The minimum direct gaps of 11 crystals that contain magnesium are listed below. They were computed with the unnamed plane-wave code, using HSEsol. These calculations start from structures relaxed with PBEsol. Unlike the other columns, the mean atomic mass comes from the formula alone.

| crystal | structure | mean atomic mass (u) | minimum direct gap (eV) |
|---|---|---|---|
| Mg5ZnO6 | P4/mmm | 23.6 | 5.4 |
| Mg5Zn2O7 | C2/m | 26.0 | 5.3 |
| Mg3ZnO4 | Cmmm | 25.3 | 5.2 |
| Mg3ZnO4 | Pm-3m | 25.3 | 5.2 |
| MgTiGeO5 | Amm2 | 28.1 | 4.6 |
| Mg2ZnCdO4 | P4/mmm | 36.3 | 3.9 |
| Mg2TiSnO6 | Pmm2 | 31.1 | 3.8 |
| MgZnO2 | P-4m2 | 30.4 | 3.6 |
| Mg3Zn2CdO6 | P31m | 34.3 | 2.9 |
| Mg2Zn2CdS5 | R3m | 45.2 | 2.8 |
| Mg3Zn2S5 | I4/mmm | 36.4 | 2.4 |

In most cases, a larger minimum direct gap goes with a lower mean atomic mass. Mg2ZnCdO4 does not fit the pattern when set beside MgZnO2. Its minimum direct gap is larger (3.9 eV against 3.6 eV). Its mean atomic mass is higher (36.3 u against 30.4 u). Among the crystals, 3 contain cadmium. Their mean minimum direct gap is 3.2 eV, against 4.4 eV for the rest.